## Results for crystals that contain indium: minimum direct gaps

For 10 crystals that contain indium, the minimum direct gaps were calculated with PBEsol, using SIESTA 5.4.2, and are collected in the table. Unlike the other columns, the mean atomic mass follows from the formula alone.

| crystal | minimum direct gap (eV) | mean atomic mass (u) |
|---|---|---|
| Al3InN4 (P6_3mc) | 2.77 | 31 |
| Al2GaInN4 (Pm) | 1.87 | 37 |
| InF3 (ReO3 type) | 3.90 | 43 |
| LiInW2O8 (C2/c) | 3.06 | 51 |
| Y3InN4 (I4/mmm) | 0.76 | 55 |
| Ga3In5N8 (Cmm2) | 0.21 | 56 |
| YInN2 (P3m1) | 0.73 | 58 |
| Al2GaIn2As5 (R3m) | 0.19 | 73 |
| In5As2P3 (I-4m2) | 0.19 | 82 |
| ZnIn4CdSe8 (C2) | 0.85 | 91 |

In general, the mean atomic mass is lower where the minimum direct gap is larger. One exception is given by ZnIn4CdSe8 and Ga3In5N8, with values of minimum direct gap of 0.85 eV and 0.21 eV and values of mean atomic mass of 91 u and 56 u. Here the crystal with the larger minimum direct gap, ZnIn4CdSe8, has the higher mean atomic mass. A further exception is given by InF3 and Al3InN4: the minimum direct gap of InF3 is larger (3.90 eV against 2.77 eV), yet its mean atomic mass is higher (43 u against 31 u).